**Computed band gap, ionisation energy and electron affinity of films with (010) faces**

Below are 10 films with (010) faces. Their band gap, ionisation energy and electron affinity come from calculations with PBE, run in VASP. A different method, r2SCAN, was used to relax the structures first.

```
crystal	crystal structure	film	band gap (eV)	ionisation energy (eV)	electron affinity (eV)
NaNO2(010)	Imm2	5.4 Å	2.53	6.4	3.9
Y2Si2O7(010)	P2_1/c	5.4 Å	3.72	6.1	2.4
Li3Al2GaO6(010)	C2/m	12.8 Å	3.52	6.0	2.4
ZrHfO4(010)	Pmmn	7.1 Å	3.55	5.8	2.3
Nb2O5(010)	Pmmn	6.4 Å	1.93	5.8	3.9
Ta2O5(010)	Pmmn	13.0 Å	1.06	5.6	4.5
AlGa3As2P2(010)	Cm	9.8 Å	0.91	5.2	4.3
Tl3AsSe2S(010)	Cm	14.4 Å	1.10	4.6	3.5
Ga3In3Sb2As4(010)	Cm	19.2 Å	0.27	4.5	4.2
Sc4AlGaN6(010)	C2/m	9.2 Å	1.08	3.5	2.4
```

Sorting the rows by electron affinity reveals a pattern. Crystals whose electron affinity is larger tend to have a band gap that is smaller, though not in every case. Not every pair fits. Compare NaNO2(010) (electron affinity 3.9 eV, band gap 2.53 eV) with Sc4AlGaN6(010) (electron affinity 2.4 eV, band gap 1.08 eV). The electron affinity is larger for NaNO2(010), and yet the band gap is larger. It helps to look at a subset. Among the crystals, 3 contain arsenic. Their mean electron affinity is 4.0 eV, against 3.1 eV for the remaining ones.